Substitution energy and change in volume per atom in a set of gold-doped crystals

The substitution energy and change in volume per atom shown for the following 9 gold-doped crystals were obtained by calculation, with r2SCAN as the method and VASP as the code.

```json
[
  {"crystal": "SrCu2As2", "crystal structure": "I4/mmm", "defect": "Au-doped, cell of 25 atoms", "substitution energy (eV)": 0.291, "change in volume (%)": 1.79},
  {"crystal": "SiC", "crystal structure": "P6_3mc", "defect": "Au-doped, cell of 32 atoms", "substitution energy (eV)": 6.298, "change in volume (%)": 2.62},
  {"crystal": "TiPd2", "crystal structure": "I4/mmm", "defect": "Au-doped, cell of 27 atoms", "substitution energy (eV)": -0.013, "change in volume (%)": 0.59},
  {"crystal": "Ni3Pt", "crystal structure": "Cu3Au type", "defect": "Au-doped, cell of 32 atoms", "substitution energy (eV)": 0.676, "change in volume (%)": 1.95},
  {"crystal": "Ti2Pd", "crystal structure": "I4/mmm", "defect": "Au-doped, cell of 27 atoms", "substitution energy (eV)": 0.377, "change in volume (%)": 0.69},
  {"crystal": "CdGeP2", "crystal structure": "I-42d", "defect": "Au-doped, cell of 32 atoms", "substitution energy (eV)": 0.974, "change in volume (%)": -1.06},
  {"crystal": "WO3", "crystal structure": "P4/ncc", "defect": "Au-doped, cell of 32 atoms", "substitution energy (eV)": 12.940, "change in volume (%)": -1.13},
  {"crystal": "CdP2", "crystal structure": "Pna2_1", "defect": "Au-doped, cell of 24 atoms", "substitution energy (eV)": 0.996, "change in volume (%)": -1.72},
  {"crystal": "PtRu2", "crystal structure": "R32", "defect": "Au-doped, cell of 24 atoms", "substitution energy (eV)": 1.310, "change in volume (%)": 1.28}
]
```

Across these entries, the change in volume per atom and the substitution energy vary without an evident pattern between them.

The defects are neutral, and their energies are for atoms exchanged with the pure elements.